## Shear modulus, elastic constant C33, density and longitudinal speed of sound calculated for crystals that contain carbon

For 16 crystals that contain carbon, the shear modulus, elastic constant C33, density and longitudinal speed of sound were obtained from PET-MAD-S 1.6 calculations carried out in UPET 0.3.1, and the results are compiled below.

```
crystal    structure  shear modulus (GPa)  C33 (GPa)  density (g/cm³)  longitudinal speed of sound (km/s)
Nb4Ru2CN       P-3m1                 61.7        405            9.054                                5.88
TaVC            P3m1                117.7        453           10.914                                5.90
Ti3Al2WC2       P3m1                116.7        280            6.182                                7.00
V2PC          P4/mmm                102.0        478            5.219                                8.26
SiC           P6_3mc                172.1        504            3.214                               11.62
Si7Ge3C4         R3m                 76.4        321            3.861                                7.66
TiNb2CN2      I4/mmm                127.0        473            7.091                                7.64
Ti4CN2        I4/mmm                138.7        382            4.997                                8.81
Ta4CN2        I4/mmm                107.9        468           15.079                                5.08
TaNbC           P31m                105.8        378           11.409                                5.78
WSiC2          P-4m2                 74.6        353            8.448                                6.18
Zr4VC5          R-3m                159.3        423            6.445                                8.16
HfMoC           P3m1                 69.7        419           11.398                                5.16
Ti4InGeC2      P-6m2                 94.1        215            5.908                                6.57
HfTa2MoC4        R3m                148.6        394           12.701                                5.98
Si6SnC           R3m                 56.2        187            3.318                                7.17
```

With 15.079 g/cm³, the density of Ta4CN2 is the highest in the set. The lowest density, 3.214 g/cm³, is calculated for SiC. A broad inverse correlation between density and longitudinal speed of sound is observed, with a higher density mostly going together with a lower longitudinal speed of sound.

This tendency is not followed by V2PC and Si6SnC. Although the density of V2PC is higher (5.219 g/cm³ against 3.318 g/cm³), its longitudinal speed of sound of 8.26 km/s is higher than the 7.17 km/s of Si6SnC. The 4 crystals that contain tantalum show a mean density of 12.526 g/cm³, compared with 6.261 g/cm³ for the remaining ones.